## Calculated elastic constant C33, lattice parameter a and shear modulus of crystals of space group P-4m2

A table of 17 crystals of space group P-4m2 is given below, with the elastic constant C33, lattice parameter a and shear modulus of each. These quantities were computed with r2SCAN, and GPAW was used for the calculations.

| crystal | C33 (GPa) | a (Å) | shear modulus (GPa) |
|---|---|---|---|
| CsKMgTe2 | 38.1 | 5.19 | 7 |
| TlCuTe2 | 58.5 | 4.47 | 17 |
| GaAgTe2 | 65.7 | 4.32 | 17 |
| LiGa3As2Se2 | 72.4 | 3.99 | 29 |
| ZnCdSe2 | 78.3 | 4.14 | 21 |
| Zn3HgSe4 | 83.9 | 4.07 | 25 |
| MgZn3Se4 | 84.4 | 4.04 | 26 |
| Al3CuAs2Te2 | 95.7 | 4.12 | 34 |
| Ga2SbAs | 100.8 | 4.18 | 40 |
| Al3CuAs2Se2 | 103.5 | 3.98 | 37 |
| Ga3CuAs2Se2 | 104.1 | 3.99 | 38 |
| Ga2SbP | 111.1 | 4.10 | 43 |
| Al3CuAs2S2 | 111.6 | 3.89 | 40 |
| GaInP2 | 119.8 | 4.01 | 43 |
| Al4As3P | 121.5 | 3.98 | 46 |
| SiGe3 | 137.5 | 3.97 | 59 |
| B2SbAs | 242.3 | 3.54 | 110 |

Of all crystals in the table, B2SbAs has the highest elastic constant C33, 242.3 GPa, while CsKMgTe2 has the lowest elastic constant C33, 38.1 GPa. A higher elastic constant C33 mostly goes with a higher shear modulus in this table, but not in every case.

The trend does not hold everywhere. Compared with LiGa3As2Se2, Zn3HgSe4 has a higher elastic constant C33 (83.9 GPa against 72.4 GPa), but its shear modulus is lower (25 GPa against 29 GPa). A single element is replaced by the next one down its group in the series Al3CuAs2S2 111.6 GPa, Al3CuAs2Se2 103.5 GPa, Al3CuAs2Te2 95.7 GPa. At each step, the elastic constant C33 falls.